Calculations with optB88-vdW in CP2K gave the volume per atom and Fermi velocity for 17 crystals of space group R-3m, which are tabulated below.

```json
[
  {"crystal": "ZnAl", "volume per atom (Å³)": 16.230, "mean Fermi velocity (×10⁵ m/s)": 14.0},
  {"crystal": "AlCd", "volume per atom (Å³)": 20.840, "mean Fermi velocity (×10⁵ m/s)": 12.9},
  {"crystal": "AlCu", "volume per atom (Å³)": 13.988, "mean Fermi velocity (×10⁵ m/s)": 9.7},
  {"crystal": "NaPb", "volume per atom (Å³)": 30.441, "mean Fermi velocity (×10⁵ m/s)": 7.3},
  {"crystal": "TaNbC2", "volume per atom (Å³)": 11.212, "mean Fermi velocity (×10⁵ m/s)": 7.2},
  {"crystal": "TiTaC2", "volume per atom (Å³)": 10.654, "mean Fermi velocity (×10⁵ m/s)": 6.7},
  {"crystal": "ZrTiN2", "volume per atom (Å³)": 10.860, "mean Fermi velocity (×10⁵ m/s)": 6.5},
  {"crystal": "Hf2SiC", "volume per atom (Å³)": 15.645, "mean Fermi velocity (×10⁵ m/s)": 5.8},
  {"crystal": "TiMoC2", "volume per atom (Å³)": 10.241, "mean Fermi velocity (×10⁵ m/s)": 5.1},
  {"crystal": "ZrMoN2", "volume per atom (Å³)": 11.132, "mean Fermi velocity (×10⁵ m/s)": 4.6},
  {"crystal": "CoPdO2", "volume per atom (Å³)": 10.562, "mean Fermi velocity (×10⁵ m/s)": 4.5},
  {"crystal": "SiSn", "volume per atom (Å³)": 28.191, "mean Fermi velocity (×10⁵ m/s)": 4.4},
  {"crystal": "TiMo", "volume per atom (Å³)": 16.215, "mean Fermi velocity (×10⁵ m/s)": 4.1},
  {"crystal": "TiPd", "volume per atom (Å³)": 15.847, "mean Fermi velocity (×10⁵ m/s)": 3.1},
  {"crystal": "Pd", "volume per atom (Å³)": 15.476, "mean Fermi velocity (×10⁵ m/s)": 2.2},
  {"crystal": "ZrCl", "volume per atom (Å³)": 22.513, "mean Fermi velocity (×10⁵ m/s)": 2.1},
  {"crystal": "ZrBr", "volume per atom (Å³)": 25.355, "mean Fermi velocity (×10⁵ m/s)": 1.6}
]
```

Of the crystals listed, ZnAl had the highest Fermi velocity (14.0 ×10⁵ m/s) and ZrBr the lowest (1.6 ×10⁵ m/s). We found no systematic connection between the Fermi velocity and the volume per atom here. A mean Fermi velocity of 12.2 ×10⁵ m/s was found for the 3 crystals that contain aluminium, and one of 4.7 ×10⁵ m/s for the rest.